Films that contain boron: calculated band gap and electron affinity

The following table gives band gap and electron affinity for 12 films that contain boron. The values were obtained with HSE06@PBE, as implemented in GPAW 26.7.0. The crystal structures were relaxed beforehand with PBE.

```
crystal            crystal structure                     film  band gap (eV)  electron affinity (eV)
B2SbAs(11-20)                    R3m                    7.2 Å            1.1                     4.2
LaBO3(010)                    P2_1/m                   10.3 Å            6.4                     1.3
BAs(110)                 zinc blende                   20.4 Å            1.1                     4.3
BN(110)                  zinc blende                   10.3 Å            4.0                     3.6
Al3B2P5(100)                    Imm2                    5.4 Å            0.7                     5.1
GaBPN(11-20)                     R3m                    8.0 Å            1.7                     4.0
BP(110)                  zinc blende                    6.4 Å            1.4                     4.8
CsBSe3(001)                   P2_1/c                   12.2 Å            2.5                     2.6
Al5B5As2N8(11-20)                  –   7 Å, As at the surface            2.4                     3.5
LiBO2(110)                     I-42d                    7.4 Å            7.0                     0.8
B3AsP2(110)                        –  10 Å, As at the surface            1.3                     4.3
CaPbB4C4(100)                   I422                    5.4 Å            1.2                     3.7
```

The electron affinity and the band gap tend to run in opposite directions: a larger electron affinity usually comes with a smaller band gap. BP(110) and B2SbAs(11-20) run against this tendency. The electron affinity is 4.8 eV for BP(110) and 4.2 eV for B2SbAs(11-20), but the band gap of BP(110), 1.4 eV, is larger than that of B2SbAs(11-20), 1.1 eV.

In this set, LiBO2(110) has the smallest electron affinity, 0.8 eV, and Al3B2P5(100) the largest, 5.1 eV. Of the crystals in the table, 4 contain phosphorus. Their mean electron affinity is 4.5 eV, while the others average 3.0 eV.